The table lists the substitution energy and distance to the site's neighbours of 17 point defects in crystals that contain titanium, calculated with PBEsol in the unnamed code.

| crystal | crystal structure | defect | substitution energy (eV) | mean distance to neighbours (Å) |
|---|---|---|---|---|
| TiAl2W3C2 | P3m1 | V-doped, cell of 32 atoms | −1.34 | 2.03 |
| ZrTiSe4 | – | Cl-doped, sheet, cell of 36 atoms | −0.99 | 2.63 |
| Ti4TeSe3S4 | – | Cl-doped, sheet, cell of 36 atoms | −0.87 | 2.53 |
| Ti | hcp | Co-doped, cell of 36 atoms | 0.31 | 2.80 |
| ZrTiCu2 | Cm | Ag-doped, cell of 24 atoms | 0.43 | 2.77 |
| Ti3AlC | Pm-3m | Zr-doped, cell of 40 atoms | 0.43 | 2.18 |
| Ti3AlC2 | P6_3/mmc | Zr-doped, cell of 48 atoms | 0.43 | 2.18 |
| TiTaC | Imma | V-doped, cell of 24 atoms | 0.50 | 2.05 |
| Ti2Pd | I4/mmm | Nb-doped, cell of 27 atoms | 0.60 | 2.93 |
| HfTiIr2Si4 | Pm | Co-doped, cell of 32 atoms | 0.62 | 2.57 |
| TiRu | CsCl type | Co-doped, cell of 32 atoms | 0.81 | 2.62 |
| Ti3In3Ir2 | P-62m | Nb-doped, cell of 24 atoms | 0.81 | 2.90 |
| TiAs | NiAs type | Cr-doped, −0.8% biaxial strain in the (0001) plane, cell of 36 atoms | 1.79 | 2.52 |
| Hf2Ti2NbN5 | R3m | W-doped, cell of 40 atoms | 2.22 | 2.19 |
| TiZnO3 | R3c | Cu-doped, cell of 40 atoms | 2.26 | 2.09 |
| ZrTiO4 | C2/m | V-doped, cell of 36 atoms | 2.44 | 1.91 |
| HfTi2WO8 | Pmm2 | In-doped, cell of 24 atoms | 3.92 | 2.12 |

In this table, distance to the site's neighbours and substitution energy show no clear relation. The 3 crystals that contain oxygen average 2.87 eV in substitution energy, the others 0.41 eV. Cl-doped Ti4TeSe3S4 and Cr-doped TiAs almost match in distance to the site's neighbours (2.53 Å against 2.52 Å). Their substitution energies, −0.87 eV and 1.79 eV, do not. The substitution energy ranges from −1.34 eV for V-doped TiAl2W3C2 to 3.92 eV for In-doped HfTi2WO8.